Crystals of space group Cm that contain nitrogen: effective hole mass and minimum direct gap

This page lists the effective hole mass and minimum direct gap of 15 crystals of space group Cm that contain nitrogen. I calculated all values with LDA in CP2K 2026.2.

| crystal | hole mass (mₑ) | minimum direct gap (eV) |
|---|---|---|
| Ga3AlN4 | 0.5 | 2.517 |
| Al3BN4 | 0.8 | 4.223 |
| Al7As2P3N2 | 0.5 | 0.875 |
| GaAl3N4 | 0.7 | 3.767 |
| YAl3In2N6 | 1.3 | 1.740 |
| ScAlGaInN4 | 0.6 | 1.975 |
| Y2Sc4InN7 | 0.5 | 0.907 |
| ScAl3N4 | 2.8 | 3.976 |
| AlGa3In2N6 | 0.4 | 1.198 |
| Al3GaIn2N6 | 0.6 | 1.792 |
| Al4GaBN6 | 0.8 | 4.177 |
| AlGaBN3 | 0.8 | 2.442 |
| Si2GeSn3N8 | 0.7 | 1.423 |
| ScIn2BN4 | 0.3 | 0.750 |
| Ga7As2P3N2 | 0.1 | 0.426 |

The largest minimum direct gap in the table belongs to Al3BN4 (4.223 eV), the smallest to Ga7As2P3N2 (0.426 eV). On the whole, effective hole mass rises with minimum direct gap in this table, with some exceptions. One case against the trend: for Ga3AlN4 the minimum direct gap is 2.517 eV and the effective hole mass is 0.5 mₑ, for Si2GeSn3N8 the minimum direct gap is 1.423 eV and the effective hole mass is 0.7 mₑ. The larger minimum direct gap here comes with the smaller effective hole mass. For the crystals that contain aluminium, 11 in all, the minimum direct gap averages 2.607 eV. For the remaining ones it averages 0.877 eV.